The table below lists the effective hole mass, effective electron mass and band gap of 8 crystals that contain scandium, calculated with PBE in CP2K. The geometries come from an earlier relaxation with PBEsol.

| crystal | hole mass (mₑ) | electron mass (mₑ) | band gap (eV) |
|---|---|---|---|
| LaYSc2O6 (Fm-3m) | 0.710 | 0.5 | 2.5 |
| Y2ScGaN4 (R3m) | 0.611 | 0.3 | 0.6 |
| Y2Sc2InN5 (R-3m) | 0.419 | 0.3 | 0.5 |
| LaScS3 (Pnma) | 0.443 | 0.7 | 1.7 |
| Sc2AlInO6 (R3) | 1.740 | 0.5 | 3.6 |
| LaScAlInO6 (I-4) | 1.201 | 0.5 | 2.0 |
| Sc5GaN6 (P-6m2) | 0.314 | 0.5 | 1.0 |
| YScAlN3 (Cm) | 0.415 | 0.2 | 0.5 |

In most cases, a crystal with a larger band gap than another also has the larger effective hole mass of the two. Compared with Y2Sc2InN5, Sc5GaN6 has a larger band gap (1.0 eV versus 0.5 eV) but a smaller effective hole mass (0.314 mₑ versus 0.419 mₑ), contrary to the general pattern. Band gaps calculated with PBE are usually smaller than measured ones.